**A table of distance to the site's neighbours and maximum gap near the Fermi level for point defects in crystals that contain gallium**

This table covers 11 point defects in crystals that contain gallium. For each, it gives the distance to the site's neighbours and maximum gap near the Fermi level, calculated with r2SCAN+D4 in the unnamed code.

```
crystal	crystal structure	defect	mean distance to neighbours (Å)	max. gap near the Fermi level (eV)
GaN	zinc blende	F-doped, cell of 32 atoms	2.231	1.41
Ca2Ga2O5	Ima2	S-doped, cell of 36 atoms	2.244	2.51
GaS	R-3m	As-doped, +2.4% biaxial strain in the (0001) plane, cell of 64 atoms	2.410	1.13
AgGaS2	I-42d	10% In	2.460	1.52
AlGaIn2P4	Pm	12.5% Si	2.494	1.22
AlGaInP3	P3m1	Cd-doped, +1% biaxial strain in the (0001) plane, cell of 24 atoms	2.520	1.29
GaSe	P-6m2	Ag-doped, cell of 32 atoms	2.522	0.78
Ga3AsP2	Cm	Se-doped, cell of 36 atoms	2.530	1.68
AlGaCu2S4	I-42m	Br-doped, cell of 32 atoms	2.668	0.97
Al2Ga2Se3S	P3m1	Bi-doped, cell of 48 atoms	2.717	0.88
GaInCuAgTe4	I-4	20% Hg	2.800	0.55
```

The maximum gap near the Fermi level is largest for S-doped Ca2Ga2O5, at 2.51 eV, and smallest for GaInCuAgTe4 with 20% Hg, at 0.55 eV. Crystals with a larger maximum gap near the Fermi level tend to have a smaller distance to the site's neighbours. An exception is Se-doped Ga3AsP2. Its maximum gap near the Fermi level of 1.68 eV is larger than the 1.13 eV of As-doped GaS. Its distance to the site's neighbours of 2.530 Å is larger than the 2.410 Å of As-doped GaS.